Lattice parameter a, band gap and lattice parameter b across crystals of space group C2/m that contain chlorine

This table covers 7 crystals of space group C2/m that contain chlorine. It shows lattice parameter a, band gap and lattice parameter b. These were computed with PBE, using SIESTA. The mean atomic mass is not a calculated result. It follows from the formula.

```
crystal     a (Å)  band gap (eV)   b (Å)  mean atomic mass (u)
Cu2Ag3Cl5  13.482          0.723  4.2387                 62.80
Sb4PClO4   12.247          0.000  3.7892                 61.75
Y2Cl3      15.933          0.758  3.8445                 56.83
Bi4PClO4   12.695          0.282  3.9220                 96.63
Li4BrCl3   12.296          5.463  3.7094                 26.75
Cs2BrCl    16.812          4.507  5.0655                 95.29
Li3Cu2Cl5  13.120          1.826  4.0022                 32.52
```

There is a tendency here. A larger lattice parameter b mostly means a larger lattice parameter a. Compare Li3Cu2Cl5 with Y2Cl3. Li3Cu2Cl5 has the larger lattice parameter b: 4.0022 Å against 3.8445 Å. Its lattice parameter a is smaller, though: 13.120 Å against 15.933 Å. The lattice parameter a ranges from 12.247 Å for Sb4PClO4 to 16.812 Å for Cs2BrCl.